Crystals of the NiAs type, calculated Young's modulus and elastic constant C44

The table lists the Young's modulus and elastic constant C44 of 14 crystals of the NiAs type. All values were calculated with PET-OMat-S in UPET.

| crystal | Young's modulus (GPa) | C44 (GPa) |
|---|---|---|
| AlCu | 100.0 | 36.84 |
| PdPb | 46.5 | 34.59 |
| PtAs | 46.7 | 4.42 |
| WN | 348.2 | 158.19 |
| IrPb | 107.1 | 66.60 |
| PtBi | 83.3 | 27.05 |
| CoCu | 180.0 | 54.11 |
| AlRh | 173.8 | 61.00 |
| FeSe | 54.7 | 17.03 |
| HfN | 360.9 | 118.67 |
| NiTe | 89.7 | 31.93 |
| PtPb | 62.5 | 27.98 |
| CuSn | 72.9 | 37.47 |
| ScTe | 81.3 | 56.87 |

A higher Young's modulus usually goes with a higher elastic constant C44 in this table. Not all pairs follow the trend. AlCu has a higher Young's modulus than ScTe (100.0 GPa vs. 81.3 GPa). Its elastic constant C44 is lower, though: 36.84 GPa vs. 56.87 GPa. Split the table by whether the crystals contain platinum. The 3 that do have a mean elastic constant C44 of 19.82 GPa. The others have 61.21 GPa. Of all entries, WN shows the highest elastic constant C44, 158.19 GPa. At the other end is PtAs, with 4.42 GPa.